Each row of the table below is one of 11 crystals that contain arsenic. The columns give the Young's modulus, bulk modulus and mean nearest-neighbour distance, which we calculated with PET-OMAD-S in UPET.

```
crystal	Young's modulus (GPa)	bulk modulus (GPa)	mean nearest-neighbour distance (Å)
Al3Ga3Sb2As4 (P3m1)	83.9	59	2.49
Sc2Ta2GaAs (F222)	201.2	128	2.70
Be2Pb2As3P (R3m)	73.4	59	2.38
Zr4As3N (Pm-3m)	160.4	138	2.62
Al8InBSb4As6 (Pm)	77.5	59	2.45
Al4GaIn3As8 (Amm2)	77.5	61	2.49
Ga2In2As3N (Fmm2)	92.0	73	2.23
Al5Sb4As (R3m)	74.9	54	2.60
VWAsC (R3m)	187.9	208	2.21
CaAsP2 (C2/m)	75.1	50	2.42
LiCu4As2P (P4/mmm)	38.8	54	2.36
```

The bulk modulus and the Young's modulus tended to move together. Crystals whose bulk modulus was higher mostly had a Young's modulus that was higher. Not all crystals followed this. Compared with CaAsP2, Be2Pb2As3P had a higher bulk modulus, 59 GPa against 50 GPa, and still a lower Young's modulus, 73.4 GPa against 75.1 GPa. The highest bulk modulus in the table belonged to VWAsC, with 208 GPa, and the lowest to CaAsP2, with 50 GPa.